## Table of effective electron mass and band gap for crystals of 5 elements

Calculations with PBE, performed in CP2K 2026.2, provide the effective electron mass and band gap of 15 crystals of 5 elements, which are shown in the table. Structural relaxation was done separately, with PBEsol, before the properties were calculated. While the other quantities were calculated, the mean atomic mass is obtained simply from the formula.

| crystal | electron mass (mₑ) | mean atomic mass (u) | band gap (eV) |
|---|---|---|---|
| CsRbSnI3Br3 (C2) | 0.23 | 106.39 | 0.304 |
| KNaHf4Bi2O12 (Pmm2) | 0.51 | 69.30 | 3.482 |
| BaSrPb2HF7 (Amm2) | 0.61 | 64.45 | 3.317 |
| BaSrHfSnO6 (P4_2/mmc) | 0.36 | 61.81 | 3.481 |
| SrMgHfPbO6 (Pmm2) | 0.45 | 59.36 | 1.479 |
| KLaNbBiO6 (F-43m) | 0.80 | 57.59 | 1.402 |
| BaSrZrSnO6 (P4mm) | 0.31 | 53.09 | 2.381 |
| KNaY4Cu2S8 (Amm2) | 0.76 | 50.08 | 0.831 |
| BaSrTiSnO6 (P4mm) | 0.67 | 48.75 | 1.923 |
| YAl2Ga4InN8 (Pm) | 0.20 | 40.54 | 1.511 |
| ZrHfTiSiO8 (Imm2) | 1.34 | 39.47 | 2.294 |
| ZrHfSi2Ge4O16 (C2/m) | 0.38 | 36.35 | 1.682 |
| Mg4HfSi2SnN8 (P1) | 0.34 | 35.17 | 2.752 |
| YSc2AlGaN5 (Cm) | 0.37 | 34.56 | 0.916 |
| Na3MnPCO7 (P2_1/m) | 0.54 | 21.45 | 2.291 |

The largest effective electron mass in the table belongs to ZrHfTiSiO8 (1.34 mₑ), while YAl2Ga4InN8 has the smallest (0.20 mₑ). For the crystals listed, the effective electron mass and the mean atomic mass appear to vary independently of each other. The mean effective electron mass is 0.30 mₑ among the 3 crystals that contain nitrogen and 0.58 mₑ among those that do not.